## Mean nearest-neighbour distance and minimum direct gap for a set of crystals that contain zirconium

The table lists the mean nearest-neighbour distance and minimum direct gap of 12 crystals that contain zirconium, calculated with r2SCAN+rVV10 in VASP 6.6.1.

\begin{tabular}{lrrr}
\hline
crystal & structure & mean nearest-neighbour distance (Å) & minimum direct gap (eV) \\
\hline
ZrI2 & Pmn2\_1 & 2.936 & 0.4 \\
ZrHf3Te2Se6 & Pm & 2.702 & 0.3 \\
ZrSnS4 & P2/m & 2.556 & 1.0 \\
ZrSe3 & P2\_1/m & 2.543 & 0.9 \\
ZrIN & R-3m & 2.455 & 2.1 \\
ZrS3 & P2\_1/m & 2.335 & 1.5 \\
SrZr2PbO6 & P4/mmm & 2.240 & 3.6 \\
BaSrZr2O6 & Imm2 & 2.198 & 4.1 \\
Sr2ZrPbO6 & Pmm2 & 2.192 & 1.8 \\
Mg4ZrN4 & P-43m & 2.095 & 3.5 \\
Zr3HfO8 & P-4m2 & 2.072 & 4.7 \\
ZrGeO4 & I-4m2 & 1.927 & 4.0 \\
\hline
\end{tabular}

Of the crystals in the table, ZrI2 has the largest mean nearest-neighbour distance (2.936 Å) and ZrGeO4 has the smallest mean nearest-neighbour distance (1.927 Å). There is a general trend in the table. When the minimum direct gap is larger, the mean nearest-neighbour distance is in most cases smaller. Not every pair follows the tendency. SrZr2PbO6 has the larger minimum direct gap (3.6 eV, compared with 1.8 eV for Sr2ZrPbO6), yet its mean nearest-neighbour distance is larger (2.240 Å, compared with 2.192 Å).